### Crystals that contain arsenic and their calculated minimum direct gaps

For this numerical experiment the minimum direct gaps of 7 crystals that contain arsenic were calculated with r2SCAN, using VASP 6.6.1, and the results are collected in the following table. The geometries entering the calculations had been obtained earlier by relaxation with rev-vdW-DF2. The mean atomic mass listed for each crystal follows from its formula alone and does not come from the calculations.

| crystal | structure | mean atomic mass (u) | minimum direct gap (eV) |
|---|---|---|---|
| Al3B5As8 | Pmm2 | 46 | 1.17 |
| ScInAsCl | R3m | 68 | 1.73 |
| AsS | C2/c | 53 | 1.78 |
| BAs | Fmm2 | 43 | 0.87 |
| Pb3AsPO8 | R3m | 66 | 3.65 |
| AlInAsCl | R3m | 63 | 1.72 |
| AlB3As4 | Pmm2 | 45 | 1.24 |

Within the table, Pb3AsPO8 has the largest minimum direct gap, at 3.65 eV, while BAs has the smallest, at 0.87 eV. A general tendency emerges from the data, in that a larger minimum direct gap is usually found in crystals with a higher mean atomic mass. An exception to the trend appears when Al3B5As8 is compared with AlB3As4. The mean atomic mass of Al3B5As8, 46 u, is higher than that of AlB3As4, 45 u, and still its minimum direct gap is smaller, 1.17 eV against 1.24 eV. The mean minimum direct gap amounts to 1.09 eV among the 3 crystals that contain boron and to 2.22 eV among the remaining ones.